For 13 point defects in crystals that contain lanthanum, the defect formation energy, maximum shift of a host atom and outward shift of the neighbours were calculated with the unnamed plane-wave code at the PBE level. The results are given in the table.

| crystal | crystal structure | defect | defect formation energy (eV) | max. shift of a host atom (Å) | mean outward shift of neighbours (Å) |
|---|---|---|---|---|---|
| La4Ti5Te3O24 | P1 | Ti vacancy (site 1 of 5), cell of 35 atoms | 11.1 | 0.581 | 0.231 |
| La2Ti2O7 | Cmc2_1 | La vacancy (7-fold site), cell of 43 atoms | 12.5 | 0.483 | 0.157 |
| LaYTa2O8 | C2 | Y-on-Ta antisite (site 1 of 2), cell of 24 atoms | 4.0 | 0.328 | 0.273 |
| LaIrSi3 | I4mm | Si vacancy (5-fold site), cell of 24 atoms | 1.9 | 0.202 | 0.156 |
| CsLaZnTe3 | Cmcm | Cs vacancy, cell of 35 atoms | 3.0 | 0.190 | 0.003 |
| La4MgS6O | P6_3mc | S vacancy (3-fold site), cell of 23 atoms | 4.0 | 0.181 | -0.014 |
| LaYAl2O6 | Imm2 | Y-on-La antisite, cell of 60 atoms | 0.0 | 0.121 | -0.041 |
| LaSbTe | P4/nmm | La vacancy, cell of 23 atoms | 5.9 | 0.114 | 0.000 |
| LaMn2Si2 | I4/mmm | Si-on-Mn antisite, cell of 25 atoms | 0.6 | 0.113 | 0.107 |
| LaIrGe3 | I4mm | La vacancy, cell of 24 atoms | 4.0 | 0.110 | -0.038 |
| La2MgIn9 | P-3m1 | Mg-on-In antisite (next to 8 In, 3 La and 1 Mg), cell of 36 atoms | 0.2 | 0.091 | -0.024 |
| La2Lu2Y2O9 | P3m1 | O vacancy (next to 1 Lu and 3 Y), cell of 44 atoms | 6.4 | 0.073 | 0.008 |
| La2FeCoSi2 | P-4m2 | Fe-on-Si antisite, cell of 24 atoms | 2.7 | 0.039 | -0.022 |

Crystals with a larger outward shift of the neighbours tend to have a larger maximum shift of a host atom as well. Not every pair fits. For the O vacancy in La2Lu2Y2O9 the outward shift of the neighbours is 0.008 Å and the maximum shift of a host atom is 0.073 Å. For the Y-on-La antisite in LaYAl2O6 they are -0.041 Å and 0.121 Å. The maximum shift of a host atom of the O vacancy in La2Lu2Y2O9 is smaller, although its outward shift of the neighbours is larger. For the Si-on-Mn antisite in LaMn2Si2 relative to the S vacancy in La4MgS6O, too, the tendency is not observed. With 0.107 Å against -0.014 Å, the outward shift of the neighbours of the Si-on-Mn antisite in LaMn2Si2 is larger, whereas its maximum shift of a host atom of 0.113 Å is smaller than the value of 0.181 Å found for the S vacancy in La4MgS6O. Among the crystals listed, the maximum shift of a host atom is largest for the Ti vacancy in La4Ti5Te3O24, at 0.581 Å, and smallest for the Fe-on-Si antisite in La2FeCoSi2, at 0.039 Å. The mean maximum shift of a host atom is 0.294 Å for the 6 crystals that contain oxygen and 0.123 Å for those that do not. The energies given are for neutral defects, with atoms taken from or given to the pure elements.